The table below lists formation energy, volume per atom and density for 9 crystals that contain hafnium, calculated with r2SCAN in VASP. Keep in mind that a calculation like this says nothing about whether each crystal can actually be made, and some are purely hypothetical.

| crystal | structure | formation energy (eV/atom) | volume per atom (Å³) | density (g/cm³) |
|---|---|---|---|---|
| HfMoO5 | I4mm | -2.67 | 19.0 | 4.4 |
| Ba3HfSn2S9 | Cmmm | -1.47 | 25.3 | 4.9 |
| Hf3Si3P8 | Imm2 | -0.38 | 19.9 | 5.2 |
| Ca3HfMoO7 | I4mm | -3.07 | 13.2 | 5.3 |
| HfTi3Si4Ge4 | C2 | -0.43 | 15.4 | 6.5 |
| Sr2HfSnO6 | P4/mbm | -3.13 | 13.5 | 7.0 |
| Hf2SN2 | Immm | -2.04 | 16.4 | 8.4 |
| Hf3Nb3Al2C4 | P3m1 | -0.82 | 14.3 | 8.9 |
| Hf5SN5O | Cm | -2.11 | 12.9 | 10.8 |

Crystals with a higher density tend to have a smaller volume per atom, though not without exceptions. Compare Hf2SN2 with Ca3HfMoO7: density 8.4 g/cm³ against 5.3 g/cm³, so Hf2SN2 has the higher density. Its volume per atom, 16.4 Å³, is still larger than the 13.2 Å³ of Ca3HfMoO7. Hf2SN2 is denser than Ca3HfMoO7 because its atoms are heavier on average, 83.4 u against 42.2 u. Its volume per atom is larger, but density is mean atomic mass over volume per atom, and here the mass ratio is the bigger factor. The 4 crystals that contain oxygen have a mean volume per atom of 14.7 Å³, the rest a mean of 18.3 Å³. The largest volume per atom in the table belongs to Ba3HfSn2S9 (25.3 Å³), the smallest to Hf5SN5O (12.9 Å³).